For 7 crystals that contain scandium, the minimum optical phonon frequency, minimum direct gap and maximum zone-centre phonon frequency without LO shift were calculated with r2SCAN in VASP, and the results are collected below.

```
crystal            min. optical phonon at Γ (cm⁻¹)  minimum direct gap (eV)  max. phonon at Γ, no LO shift (cm⁻¹)
ScCuSO (Pmm2)                                112.0                     0.61                                 465.4
Sc4GaN5 (I4/m)                                85.5                     1.75                                 584.8
Y3Sc2InN6 (P-3m1)                             77.6                     1.49                                 610.5
Sc3AlN4 (P-43m)                              228.6                     2.90                                 638.8
Sc2GaInO6 (P-3m1)                             83.4                     2.70                                 668.1
Sc2Si2O7 (Fd-3m)                              37.8                     4.38                                 876.7
Sc2H2C (I-4m2)                               192.8                     1.77                                1662.0
```

The minimum direct gap and the maximum zone-centre phonon frequency without LO shift largely go together: a larger minimum direct gap usually comes with a higher maximum zone-centre phonon frequency without LO shift. Sc3AlN4 and Sc2H2C provide a counterexample. The minimum direct gap of Sc3AlN4 is larger (2.90 eV against 1.77 eV), but the maximum zone-centre phonon frequency without LO shift of Sc3AlN4 is lower (638.8 cm⁻¹ against 1662.0 cm⁻¹).

At 4.38 eV, the minimum direct gap of Sc2Si2O7 is the largest in the table. At the other end stands ScCuSO, whose minimum direct gap of 0.61 eV is the smallest. Sc4GaN5 and Sc2H2C have nearly the same minimum direct gap, 1.75 eV and 1.77 eV, but clearly different maximum zone-centre phonon frequencies without LO shift, 584.8 cm⁻¹ and 1662.0 cm⁻¹.